**Data set: point defects in crystals that contain gallium and their change in volume per atom and distance to the site's neighbours**

Each row of the table is one of 14 point defects in crystals that contain gallium. The columns give change in volume per atom and distance to the site's neighbours, calculated with WC and the program SIESTA 5.4.2.

\begin{tabular}{lrrrr}
\hline
crystal & crystal structure & defect & change in volume (\%) & mean distance to neighbours (Å) \\
\hline
GaBi & zinc blende & 25\% Se & -3.060 & 2.6668 \\
GaIn3AsN3 & Pm & 16.7\% Cd & -1.370 & 2.2183 \\
AlGaIn2As4 & R3m & 25\% Ge & -1.123 & 2.5027 \\
GaInO3 & P6\_3/mmc & 25\% Ge & -0.988 & 2.1573 \\
GaAu & Pnma & 6.25\% Si & -0.660 & 2.7085 \\
Ga2PN & P3m1 & 12.5\% Si & -0.251 & 1.7961 \\
Ga2SbAs & P-4m2 & Se-doped, cell of 32 atoms & -0.110 & 2.6026 \\
Ga5As3P2 & I-4m2 & Si-doped, cell of 30 atoms & 0.276 & 2.4081 \\
GaTlAsP & Pmm2 & 25\% Si & 0.466 & 2.3916 \\
GaIn2P3 & P3m1 & 8.33\% Ge & 0.844 & 2.5901 \\
Al2Ga2InN5 & R3m & 6.67\% O & 1.152 & 2.0376 \\
GaIn3P4 & R3m & 6.25\% Se & 1.666 & 2.6626 \\
AlGa2PN2 & Cm & 12.5\% Hg & 1.820 & 2.3047 \\
GaInCu2Se4 & I-4 & Pb-doped, cell of 32 atoms & 2.647 & 2.8081 \\
\hline
\end{tabular}

Now we compare the change in volume per atom with the distance to the site's neighbours. In this table, no clear relation between them can be seen. The change in volume per atom ranges from −3.060 % for GaBi with 25% Se to 2.647 % for Pb-doped GaInCu2Se4. So Pb-doped GaInCu2Se4 has the largest value, and GaBi with 25% Se has the smallest.